# Results for crystals that contain oxygen: net spin moments per atom

I've put the net spin moments per atom of 12 crystals that contain oxygen into the table below. The figures come from PBEsol calculations run in GPAW 26.7.0. Bear in mind that the structures were relaxed with a different method, PBE, before these runs. The mean atomic mass isn't a calculated result, of course: it follows directly from the formula.

| crystal | structure | net moment per atom (μB) | mean atomic mass (u) |
|---|---|---|---|
| CdCoO2 | Pmmm | 0.00 | 51 |
| TiTaO4 | Cmmm | 0.09 | 49 |
| Na2CuGe2O6 | P2_1/c | 0.09 | 32 |
| Sr2NbRuO6 | I4/m | 0.09 | 47 |
| Ba2TaRuO6 | P4/mmm | 0.11 | 65 |
| Na2CoNiO4 | P-3m1 | 0.13 | 28 |
| ZrHf2MoO8 | P2 | 0.17 | 56 |
| Sr2HfRuO6 | I4/m | 0.20 | 55 |
| Ba2MgIrO6 | Fm-3m | 0.23 | 59 |
| VO2 | P4_2/mnm | 0.33 | 28 |
| Fe2CoO4 | spinel | 0.71 | 34 |
| InFeO3 | P6_3/mmc | 0.90 | 44 |

The net spin moment per atom is largest for InFeO3, at 0.90 μB, and smallest for CdCoO2, at 0.00 μB. The mean atomic mass does not follow the net spin moment per atom in any clear way in this set.